## A table of band gap, ionisation energy and electron affinity for films that contain tellurium

The band gap, ionisation energy and electron affinity shown below were not measured but calculated, with HSE06 in VASP, for 12 films that contain tellurium. For these calculations we started from crystal structures that had been relaxed with PBEsol.

```
crystal	crystal structure	film	band gap (eV)	ionisation energy (eV)	electron affinity (eV)
Ag2Te(001)	P2_1/c	3.8 Å	0.48	3.953	3.47
Te5Se(100)	C2	11.8 Å	1.08	5.432	4.36
Pb3TeSeS(100)	I4mm	8.7 Å	1.23	4.955	3.73
YInTeSe(11-20)	R3m	8.4 Å	1.31	4.297	2.99
Hg3Te2Se(11-20)	P3m1	6.8 Å	1.38	5.465	4.08
YAgTe2(100)	P-42_1m	13.8 Å	1.51	5.768	4.26
HgCdTe2(11-20)	–	9 Å, Te at the surface	1.64	5.514	3.88
CaTe(110)	rock salt	6.7 Å	1.68	4.345	2.67
Pb2TeSe(11-20)	R-3m	4.4 Å	1.86	5.075	3.22
CdHgTeSe(11-20)	R3m	4.5 Å	2.25	5.809	3.56
ZnTe(110)	zinc blende	12.9 Å	2.63	5.652	3.02
ZnCdTe2(11-20)	P3m1	8.8 Å	2.68	5.873	3.19
```

If we sort the table by ionisation energy, ZnCdTe2(11-20) comes out on top with 5.873 eV, and Ag2Te(001) sits at the bottom with 3.953 eV. The band gap and the ionisation energy generally go up together here: where the band gap is larger, the ionisation energy is usually higher too.

Not every pair follows the trend, however. CaTe(110) has a larger band gap than Te5Se(100), with 1.68 eV compared with 1.08 eV, but its ionisation energy of 4.345 eV is lower than the 5.432 eV of Te5Se(100). The tendency also fails for Pb2TeSe(11-20) compared with YAgTe2(100). Here Pb2TeSe(11-20) is the crystal with the larger band gap (1.86 eV versus 1.51 eV), and still its ionisation energy is lower, since it comes to 5.075 eV, whereas YAgTe2(100) has 5.768 eV.